The table below lists the outward shift of the neighbours and defect formation energy of 6 point defects in crystals that contain oxygen, which we calculate with HSE06 in the unnamed code.

```
crystal      crystal structure                                     defect  mean outward shift of neighbours (Å)  defect formation energy (eV)
Sr3GeO5                  P-43m               Sr vacancy, cell of 35 atoms                                  0.25                           7.3
Ca2PtO4                   Pbam        Pt-on-Ca antisite, cell of 28 atoms                                  0.00                           6.3
Y3Sc2Al3O12              Ia-3d         Sc-on-Y antisite, cell of 80 atoms                                 -0.06                           1.0
ScZn3GaO6                  R3m  O vacancy (site 3 of 6), cell of 32 atoms                                 -0.11                           4.5
Y2CN2O2               P6_3/mmc                C vacancy, cell of 41 atoms                                 -0.59                           3.6
La3SO3                     R-3                S vacancy, cell of 27 atoms                                 -0.01                           5.1
```

In most cases, a crystal with a larger outward shift of the neighbours also has a higher defect formation energy. The tendency does not hold for the Sc-on-Y antisite in Y3Sc2Al3O12 and the O vacancy in ScZn3GaO6. With -0.06 Å against -0.11 Å, the Sc-on-Y antisite in Y3Sc2Al3O12 has the larger outward shift of the neighbours, yet its defect formation energy is lower: 1.0 eV against 4.5 eV. The Sr vacancy in Sr3GeO5 has the highest defect formation energy in the table, 7.3 eV, and the Sc-on-Y antisite in Y3Sc2Al3O12 has the lowest, 1.0 eV. Defect energies refer to neutral defects, with atoms exchanged with the pure elements.